Calculated electron mean free path at 300 K, mean nearest-neighbour distance and basal-plane phonon-limited resistivity at 300 K for crystals of space group R-3m

For 8 crystals of space group R-3m, we calculated the electron mean free path at 300 K, mean nearest-neighbour distance and basal-plane phonon-limited resistivity at 300 K with PBEsol in the unnamed code, and the results are listed in the table. The mean atomic mass in the table is not a calculated result. It follows directly from the chemical formula.

| crystal | electron mean free path at 300 K (nm) | mean nearest-neighbour distance (Å) | mean atomic mass (u) | basal-plane phonon-limited resistivity at 300 K (μΩ cm) |
|---|---|---|---|---|
| Hf3N2 | 6.5 | 2.2533 | 112.7 | 45 |
| In2Ni3S2 | 6.9 | 2.2995 | 67.1 | 27 |
| Pt | 3.6 | 2.7471 | 195.1 | 13 |
| Li | 10.1 | 3.0446 | 6.9 | 10 |
| InCuSn | 13.5 | 2.7146 | 99.0 | 8 |
| IrRu | 7.4 | 2.6848 | 146.6 | 6 |
| CoPtO2 | 56.2 | 1.9125 | 71.5 | 3 |
| Cu | 37.9 | 2.5119 | 63.5 | 2 |

Compare basal-plane phonon-limited resistivity at 300 K and electron mean free path at 300 K and you find that the higher the basal-plane phonon-limited resistivity at 300 K, the shorter the electron mean free path at 300 K, in most but not all cases. The tendency does not hold everywhere. Take Hf3N2 and Pt: Hf3N2 has the higher basal-plane phonon-limited resistivity at 300 K, 45 μΩ cm against 13 μΩ cm, but its electron mean free path at 300 K of 6.5 nm is longer than the 3.6 nm of Pt.